**Calculated surface energy and mean nearest-neighbour distance for films with (11-20) faces**

This table covers 10 films with (11-20) faces. Listed are surface energy and mean nearest-neighbour distance, calculated at the MACE-MPA-0 level with MACE.

```json
[
  {"crystal": "AlBN2(11-20)", "crystal structure": "R3m", "film": "4.3 Å", "surface energy (J/m²)": 1.27, "mean nearest-neighbour distance (Å)": 1.57},
  {"crystal": "Si2GeSnC2(11-20)", "crystal structure": "P3m1", "film": "7.0 Å", "surface energy (J/m²)": 0.88, "mean nearest-neighbour distance (Å)": 1.99},
  {"crystal": "AlGaAsN(11-20)", "crystal structure": "P3m1", "film": "7.0 Å", "surface energy (J/m²)": 0.40, "mean nearest-neighbour distance (Å)": 2.03},
  {"crystal": "AlInTeC(11-20)", "crystal structure": "R3m", "film": "5.3 Å", "surface energy (J/m²)": 0.56, "mean nearest-neighbour distance (Å)": 2.25},
  {"crystal": "Al2GaAsP2(11-20)", "crystal structure": "P3m1", "film": "3.9 Å", "surface energy (J/m²)": 0.66, "mean nearest-neighbour distance (Å)": 2.33},
  {"crystal": "GaAlP2(11-20)", "crystal structure": "P3m1", "film": "9.7 Å", "surface energy (J/m²)": 0.74, "mean nearest-neighbour distance (Å)": 2.34},
  {"crystal": "Al2AsP(11-20)", "crystal structure": "R-3m", "film": "5.5 Å", "surface energy (J/m²)": 0.79, "mean nearest-neighbour distance (Å)": 2.50},
  {"crystal": "Al3CuAg(11-20)", "crystal structure": "P3m1", "film": "4.2 Å", "surface energy (J/m²)": 0.80, "mean nearest-neighbour distance (Å)": 2.56},
  {"crystal": "PdTe(11-20)", "crystal structure": "NiAs type", "film": "6.3 Å", "surface energy (J/m²)": 0.45, "mean nearest-neighbour distance (Å)": 2.68},
  {"crystal": "ScNb(11-20)", "crystal structure": "WC type", "film": "4.6 Å", "surface energy (J/m²)": 1.27, "mean nearest-neighbour distance (Å)": 2.81}
]
```

The 3 entries that contain gallium have an average surface energy of 0.60 J/m², compared with 0.86 J/m² for all other entries. The data show no consistent pattern between mean nearest-neighbour distance and surface energy.